The defect formation energy and maximum shift of a host atom of point defects in crystals that contain silicon

My calculations with PET-MAD-S 1.6 in UPET gave the defect formation energy and maximum shift of a host atom of the 16 point defects in crystals that contain silicon shown in the table.

```
crystal      crystal structure                                                                                                 defect  defect formation energy (eV)  max. shift of a host atom (Å)
Si4Ge3C                  P-43m                                                                            C vacancy, cell of 31 atoms                           0.9                           1.76
Si3Ge3N8                  R-3m                                                                    Si-on-Ge antisite, cell of 28 atoms                          -2.6                           0.06
Ba2SiGe                   Amm2                                             Ba vacancy (next to 8 Ba, 4 Ge and 3 Si), cell of 27 atoms                           2.1                           0.19
ZrTi3Si3Ge                  Pm                                                                    Ti-on-Zr antisite, cell of 32 atoms                           0.3                           0.07
WSiGe                     I4mm                                    Ge vacancy, −1% biaxial strain in the (001) plane, cell of 26 atoms                           1.4                           0.25
HfTa2Si6                  C222                                                                           Hf vacancy, cell of 35 atoms                           4.0                           0.15
SiGe3                      R3m                                                                      Ge interstitial, cell of 29 atoms                           4.1                           0.21
Si3Ge                     C2/m                                                                      Si interstitial, cell of 33 atoms                           4.2                           0.15
W2MoSi6                   Fmmm                                                                     Si-on-W antisite, cell of 27 atoms                           4.6                           0.10
PdPtSi2                 Pmc2_1                                    Pt vacancy, −2% biaxial strain in the (001) plane, cell of 31 atoms                           2.0                           0.22
Ta2Si                   I4/mcm                                                                           Ta vacancy, cell of 23 atoms                           3.0                           0.19
Si3Ge5                    Pmm2                                                   Ge vacancy (next to 1 Ge and 3 Si), cell of 31 atoms                           3.5                           0.44
W2Mo2Si5Ge3                 Pm                                            Ge-on-Mo antisite (next to 3 Ge and 7 Si), cell of 24 atoms                           5.0                           0.09
SiGe5                     Imm2  Si-on-Ge antisite (next to 2 Ge and 2 Si), −0.75% biaxial strain in the (001) plane, cell of 54 atoms                           0.0                           0.04
Si3Sn                     Cmcm                                                                       F interstitial, cell of 33 atoms                          -2.3                           0.79
SrAl2Si2                 P-3m1                                                                      Sr interstitial, cell of 31 atoms                           2.1                           0.22
```

As far as this table shows, the defect formation energy does not follow the maximum shift of a host atom in any obvious way. I found the highest defect formation energy for the Ge-on-Mo antisite in W2Mo2Si5Ge3, at 5.0 eV, while the lowest belongs to the Si-on-Ge antisite in Si3Ge3N8, at -2.6 eV. For the defects, which are neutral, the energies are calculated with the pure elements as the source and sink of atoms.